### Table of volume per atom, effective hole mass and density for crystals that contain potassium

The table lists the volume per atom, effective hole mass and density of 7 crystals that contain potassium, which we calculate with PBE in SIESTA.

```
crystal	volume per atom (Å³)	hole mass (mₑ)	density (g/cm³)
KLiTa2O6 (R3)	12.747	1.62	6.6
KLiTa2O6 (R3m)	12.833	1.55	6.5
K2AgSb (Cmcm)	34.877	1.43	3.7
KLiTa2S6 (R3)	21.643	1.08	4.6
KNa3I4 (Pm-3m)	37.261	0.87	3.4
KInTe2 (I4/mcm)	35.733	0.62	4.8
K2Be2BiAs (P-6m2)	26.054	0.23	4.0
```

- Crystals with a larger volume per atom mostly have a lower density.
- The tendency does not hold for KInTe2 and K2Be2BiAs. Although KInTe2 has the larger volume per atom of the two, 35.733 Å³ against 26.054 Å³, its density of 4.8 g/cm³ is higher than the 4.0 g/cm³ of K2Be2BiAs.
- The mean atomic mass of KInTe2 is 102.28 u, while that of K2Be2BiAs is 63.35 u. This difference outweighs the larger volume per atom of KInTe2 and makes it the denser crystal.
- KNa3I4 has the largest volume per atom in the table, 37.261 Å³, and KLiTa2O6 (R3) has the smallest volume per atom, 12.747 Å³.

Because PBE usually gives slightly larger volumes than measured, its densities are slightly too low.